The values below are calculated with optB88-vdW in CP2K 2026.2 and cover the work function and density of states near the Fermi level of 9 films with (110) faces. Before these calculations, the crystal structures are relaxed with PBE.

```
crystal       crystal structure    film  work function (eV)  DOS within 0.2 eV of the Fermi level (states/eV per atom)
W4Mo(110)                  C2/m   8.5 Å               4.619                                                       0.78
LiGa2Ru(110)            Heusler   4.3 Å               4.011                                                       0.57
ZrN(110)              rock salt   9.7 Å               3.093                                                       0.38
TiTaC2(110)              P4/mmm   6.6 Å               4.009                                                       0.27
Hf2CuPt(110)             P4/mmm   9.4 Å               4.301                                                       0.94
Pt3Ir(110)               P4/mmm   5.9 Å               5.888                                                       1.60
Ti3Mo4(110)                C2/m  12.7 Å               4.542                                                       1.19
Ti2CN(110)               P4/mmm   6.4 Å               3.846                                                       0.33
MoSiGe(110)                I4mm   4.6 Å               4.422                                                       0.70
```

In most cases, the crystal with the higher density of states near the Fermi level also has the larger work function. Compared with TiTaC2(110), ZrN(110) has a higher density of states near the Fermi level (0.38 states/eV per atom against 0.27 states/eV per atom) but a smaller work function (3.093 eV against 4.009 eV), contrary to the trend.